We start from a table of 8 crystals that contain arsenic. The columns give the Debye temperature and density, which were obtained from PET-OMAD-S calculations run in UPET 0.3.1. The mean atomic mass is not a result of the calculations. It follows directly from the chemical formula.

| crystal | structure | elastic Debye temperature (K) | density (g/cm³) | mean atomic mass (u) |
|---|---|---|---|---|
| BSi2As | I-42d | 587 | 3.66 | 35.5 |
| Sc2AsP | P4/mmm | 443 | 4.28 | 49.0 |
| Al2GaSb2As | I-4m2 | 283 | 4.58 | 73.7 |
| Al2In2Sb3As | Amm2 | 234 | 5.00 | 90.5 |
| Ga2In3Sb4As | R3m | 211 | 5.63 | 104.6 |
| AlIn5Sb4AsN | Pm | 206 | 5.68 | 98.1 |
| GaInBiAs | Pmm2 | 180 | 6.53 | 117.1 |
| PdPt3As8 | R-3 | 340 | 9.97 | 107.6 |

As a rule, a higher mean atomic mass tends to come with a lower Debye temperature in this table, though not in every case. An exception appears with PdPt3As8 and Al2In2Sb3As. Although PdPt3As8 has the higher mean atomic mass (107.6 u against 90.5 u), its Debye temperature of 340 K is higher than the 234 K of Al2In2Sb3As. The mean Debye temperature is 208 K for the 4 crystals that contain indium and 413 K for those that do not.